### Table of volume per atom and density for crystals of the Cu3Au type that contain aluminium

For 6 crystals of the Cu3Au type that contain aluminium I give here the volume per atom and density. The values come from my own calculations with HSE06, run in the unnamed plane-wave code.

```json
[
  {"crystal": "AlPt3", "volume per atom (Å³)": 14.59, "density (g/cm³)": 17.421},
  {"crystal": "Al3Pt", "volume per atom (Å³)": 14.92, "density (g/cm³)": 7.681},
  {"crystal": "AlCu3", "volume per atom (Å³)": 12.48, "density (g/cm³)": 7.237},
  {"crystal": "Zn3Al", "volume per atom (Å³)": 15.66, "density (g/cm³)": 5.915},
  {"crystal": "Ti3Al", "volume per atom (Å³)": 16.44, "density (g/cm³)": 4.306},
  {"crystal": "TiAl3", "volume per atom (Å³)": 15.49, "density (g/cm³)": 3.453}
]
```

On the whole, the density is lower where the volume per atom is larger. Compare AlPt3 and AlCu3. Although the volume per atom of AlPt3 (14.59 Å³) is larger than that of AlCu3 (12.48 Å³), the density of AlPt3 (17.421 g/cm³) is higher than that of AlCu3 (7.237 g/cm³). Although each atom of AlPt3 takes up more room than in AlCu3, the mean atomic mass of AlPt3 is 153.1 u against 54.4 u. That is why AlPt3 is the denser crystal.